### The densities of states near the Fermi level of crystals of space group P3m1

Collected here are the densities of states near the Fermi level of 8 crystals of space group P3m1, as obtained from PBE calculations in CP2K. Prior to the calculations reported here, each structure was relaxed with PBEsol. Unlike the other columns, the mean atomic mass is not calculated but follows directly from the formula.

```
crystal       DOS within 0.2 eV of the Fermi level (states/eV per atom)  mean atomic mass (u)
TiCr3Al2C2                                                        0.606                    35
CdGeN2                                                            0.128                    53
Co2NiMo2Si4                                                       0.498                    53
TaWMo2P4                                                          0.798                    85
InNiAu                                                            0.512                   123
TaSnPbC                                                           0.626                   130
Cu2Ag2Au3Sn2                                                      0.260                   130
InAu2Pd                                                           0.360                   154
```

Here, mean atomic mass and density of states near the Fermi level vary without any clear connection between them. TaWMo2P4 has the highest density of states near the Fermi level in the table, 0.798 states/eV per atom, and CdGeN2 the lowest density of states near the Fermi level, 0.128 states/eV per atom.